Maximum atomic spin moment and density of states near the Fermi level for a set of point defects in crystals that contain copper

This table gives calculated values of maximum atomic spin moment and density of states near the Fermi level for 10 point defects in crystals that contain copper. The calculations were done with PBEsol in VASP.

| crystal | crystal structure | defect | max. spin moment of an atom (μB) | DOS within 0.4 eV of the Fermi level (states/eV per atom) |
|---|---|---|---|---|
| Co3Ni4Cu3 | P3m1 | 16.7% Fe | 2.385 | 0.94 |
| Co2Cu4Pt | R3m | 6.25% Ag, −3.6% biaxial strain in the (0001) plane | 1.631 | 0.78 |
| Co7Cu3 | Amm2 | 14.3% Ni | 1.601 | 0.94 |
| K2TiCuS4 | P-6m2 | Se-doped, cell of 32 atoms | 0.318 | 0.46 |
| MgCuSi | P-62m | 16.7% Mn | 2.343 | 0.36 |
| Fe2Co3Cu3 | P4mm | Fe-on-Cu antisite (next to 2 Co, 6 Cu and 4 Fe), cell of 32 atoms | 2.632 | 0.88 |
| Cu3AuSn4 | P-3m1 | Mn-doped, cell of 32 atoms | 2.830 | 0.36 |
| BaYFeCuO5 | P4mm | 20% N | 2.306 | 0.32 |
| La2CoCuO6 | R-3 | La-on-Co antisite, cell of 40 atoms | 0.865 | 0.51 |
| Cu3Pt | Cu3Au type | 11.1% Fe | 2.893 | 0.51 |

The maximum atomic spin moment ranges from 0.318 μB for Se-doped K2TiCuS4 up to 2.893 μB for Cu3Pt with 11.1% Fe. Sorting the table by density of states near the Fermi level does not put the maximum atomic spin moment into any recognisable order.